Crystals that contain molybdenum and their maximum atomic spin moments

Calculations with FLEUR at the WC level have now been completed for 12 crystals that contain molybdenum, and the table gives their maximum atomic spin moments. These results rest on structures relaxed earlier with PBE. The column of mean atomic masses follows from each formula and needs no calculation.

| crystal | structure | max. spin moment of an atom (μB) | mean atomic mass (u) |
|---|---|---|---|
| MnGa2Mo | P2_1/m | 2.5 | 72.6 |
| TiMoN2 | P3m1 | 0.0 | 43.0 |
| CrMoB4 | P6/mmm | 1.9 | 31.9 |
| FeNiPtMo | P4mm | 2.8 | 101.4 |
| FeMoB2 | I4_1md | 1.7 | 43.4 |
| Hf2TiMo | Heusler | 0.9 | 125.2 |
| MnMoGe2 | P2_1 | 2.5 | 74.0 |
| CoMo | R-3m | 0.9 | 77.4 |
| VCo4Mo | C2/m | 0.9 | 63.8 |
| Ta4Co2WMo | P4/mmm | 1.1 | 140.2 |
| TiFe2Mo | P4/mmm | 1.2 | 63.9 |
| Nb3CoAgMo3 | R3 | 0.9 | 91.7 |

As far as this table goes, knowing the maximum atomic spin moment says little about the mean atomic mass. Of the crystals listed, 3 contain titanium. Their mean maximum atomic spin moment is 0.7 μB, while the remaining ones average 1.7 μB.

From calculations of this kind alone, it cannot be said whether every one of these crystals can be made. Some exist only on paper.